### Films that contain iron compared by work function and maximum atomic spin moment

Below are 6 films that contain iron. For each, work function and maximum atomic spin moment were computed with LDA in CP2K 2026.2. The geometries come from an earlier relaxation with PBE.

```
crystal	crystal structure	film	work function (eV)	max. spin moment of an atom (μB)
MnFeNi2(100)	I-4m2	3.6 Å	3.73	4.275
FeGe(10-10)	P6/mmm	5.7 Å	4.26	2.386
FeCo(110)	CsCl type	4.0 Å	4.49	2.959
Fe3Ge(111)	Cu3Au type	10.5 Å	4.53	2.485
Fe4Ag(111)	–	8 Å, Ag at the surface	4.56	2.746
FeCu4(10-11)	R-3m	6.6 Å	4.80	2.919
```

Across these rows, work function and maximum atomic spin moment vary without a clear pattern. No crystal in the table exceeds FeCu4(10-11) in work function, at 4.80 eV. None falls below MnFeNi2(100), at 3.73 eV.